The distance to the site's neighbours and maximum gap near the Fermi level listed here for 18 point defects in crystals that contain arsenic are calculated values (r2SCAN, VASP).

| crystal | crystal structure | defect | mean distance to neighbours (Å) | max. gap near the Fermi level (eV) |
|---|---|---|---|---|
| B6As | R-3m | C-doped, cell of 28 atoms | 1.7861 | 2.681 |
| AlAs | zinc blende | Bi-doped, cell of 54 atoms | 2.6379 | 1.639 |
| AlInAsP | R3m | Zn-doped, cell of 28 atoms | 2.4498 | 1.631 |
| Al6SbAs4P | C222 | 6.25% Te | 2.6955 | 1.454 |
| BAs | zinc blende | 6.25% Te | 2.2372 | 1.331 |
| B6AsP5 | Cm | 6.67% Si | 2.0136 | 1.225 |
| Al2InAsP2 | P3m1 | 11.1% Cd | 2.5519 | 0.954 |
| K3Ag3As2 | R-3m | Ge-doped, cell of 32 atoms | 2.5796 | 0.903 |
| AlGaSbAs | R3m | Te-doped, cell of 28 atoms | 2.7081 | 0.864 |
| Al2In3As5 | Cm | Te-doped, cell of 30 atoms | 2.8382 | 0.809 |
| AlGaInAs3 | Imm2 | 16.7% Se | 2.6464 | 0.661 |
| Ga2InAs2P | Imm2 | 25% S | 2.5210 | 0.654 |
| In2AsP | P3m1 | Zn-doped, cell of 36 atoms | 2.4417 | 0.609 |
| InAs | zinc blende | Se-doped, cell of 32 atoms | 2.6928 | 0.560 |
| Al2SbAs | P3m1 | 16.7% Zn | 2.5052 | 0.509 |
| PtAs2 | Pa-3 | Co-doped, cell of 24 atoms | 2.3895 | 0.427 |
| GaIn5As4P2 | Cm | Zn-doped, cell of 24 atoms | 2.4296 | 0.367 |
| CsCd4As3 | P4/mmm | Ba-doped, cell of 32 atoms | 4.1254 | 0.346 |

The table shows no clear relation between maximum gap near the Fermi level and distance to the site's neighbours. Of all entries, Ba-doped CsCd4As3 reaches the largest distance to the site's neighbours, 4.1254 Å, while C-doped B6As has the smallest distance to the site's neighbours, 1.7861 Å.